**Work function and density of states near the Fermi level across single layers**

This data set contains 6 single layers. For each, GPAW 26.7.0 with PBEsol provides the calculated work function and density of states near the Fermi level. The calculations start from structures already relaxed with rev-vdW-DF2.

```
crystal     work function (eV)  DOS within 0.2 eV of the Fermi level (states/eV per atom)
HfNbTe2Se2                 4.8                                                      0.545
FeI2                       4.8                                                      1.445
In2SnSe4                   5.3                                                      0.268
CoTe2                      5.0                                                      0.702
NbCrTe4                    4.7                                                      0.499
FeCl2                      5.1                                                      0.852
```

The work function and the density of states near the Fermi level show no clear relation in this table. NbCrTe4 shows the smallest work function (4.7 eV), while In2SnSe4 shows the largest (5.3 eV). For the 3 crystals that contain tellurium, the work function averages 4.8 eV, compared with 5.1 eV for the rest.